**Screening of sheets that contain chlorine by mean nearest-neighbour distance and layer spacing**

This table brings together the mean nearest-neighbour distance and layer spacing of 7 sheets that contain chlorine. The numbers come from calculations with SevenNet-l3i5+D3(BJ) in SevenNet 0.13.0.

```
crystal        form  mean nearest-neighbour distance (Å)  layer spacing (Å)
MgCl2      2 layers                               2.5035              5.709
CdCl2      2 layers                               2.6571              5.810
LiBiCl4    2 layers                               2.6275              5.929
Cd2I3Cl    2 layers                               2.8819              6.770
InBiPCl    3 layers                               2.8335              7.550
Zr2BrN2Cl  3 layers                               2.3740              9.456
Bi2PICl2   2 layers                               2.7602             10.844
```

There is no clear link between the layer spacing and the mean nearest-neighbour distance in these results.